Calculated formation energy, mean nearest-neighbour distance and density of states near the Fermi level of crystals of space group Amm2 that contain oxygen

The table below holds 7 crystals of space group Amm2 that contain oxygen. Its columns give the formation energy, mean nearest-neighbour distance and density of states near the Fermi level. The values come from calculations with rev-vdW-DF2 in VASP. Note the difference in origin: the mean atomic mass is set by the formula, while the other values are calculated.

\begin{tabular}{lrrrr}
\hline
crystal & formation energy (eV/atom) & mean nearest-neighbour distance (Å) & DOS within 0.2 eV of the Fermi level (states/eV per atom) & mean atomic mass (u) \\
\hline
FeCuO4 & -0.695 & 1.876 & 0.7 & 31 \\
CoAgO4 & -0.287 & 1.952 & 0.7 & 38 \\
NiCuO4 & -0.458 & 1.898 & 0.5 & 31 \\
CdNiO4 & -0.464 & 1.960 & 0.5 & 39 \\
MoSeO6 & -1.102 & 1.782 & 0.3 & 34 \\
CrTeO6 & -1.195 & 1.768 & 0.2 & 34 \\
ReMoO6 & -1.825 & 1.811 & 0.2 & 47 \\
\hline
\end{tabular}

A higher formation energy usually means a larger mean nearest-neighbour distance in this table. The link is a tendency, not an exact one. CoAgO4 and CdNiO4 do not fit the tendency. CoAgO4 has a higher formation energy (-0.287 eV/atom, against -0.464 eV/atom for CdNiO4). Its mean nearest-neighbour distance is smaller all the same (1.952 Å, against 1.960 Å).